# Crystals that contain carbon: minimum optical phonon frequency, shear modulus, elastic constant C44 and Poisson's ratio

The table lists minimum optical phonon frequency, shear modulus, elastic constant C44 and Poisson's ratio for 6 crystals that contain carbon, calculated with rVV10 in the unnamed code.

| crystal | structure | min. optical phonon at Γ (cm⁻¹) | shear modulus (GPa) | C44 (GPa) | Poisson's ratio |
|---|---|---|---|---|---|
| GePbC2 | P-6m2 | −264 | 29.0 | 8.9 | 0.2791 |
| Co2CCl2 | P-3m1 | −110 | 18.8 | 7.1 | 0.3601 |
| Se2C | Pa-3 | 26 | 3.7 | 4.6 | 0.3321 |
| CuH12C4N20F2 | P4nc | 46 | 17.2 | 17.5 | 0.2676 |
| Ti2Te2C | I4/mmm | 91 | 26.6 | 14.9 | 0.2600 |
| Ti2Se2C | I4/mmm | 129 | 31.9 | 13.9 | 0.2464 |

Minimum optical phonon frequency ranges from −264 cm⁻¹ for GePbC2 to 129 cm⁻¹ for Ti2Se2C. In general, where the Poisson's ratio is higher, the minimum optical phonon frequency is lower. Compare Co2CCl2 (Poisson's ratio 0.3601, minimum optical phonon frequency −110 cm⁻¹) with GePbC2 (Poisson's ratio 0.2791, minimum optical phonon frequency −264 cm⁻¹). Here the crystal with the higher Poisson's ratio has the higher minimum optical phonon frequency. Negative entries in the phonon table denote imaginary frequencies. Their presence indicates that the structure is not stable in this form.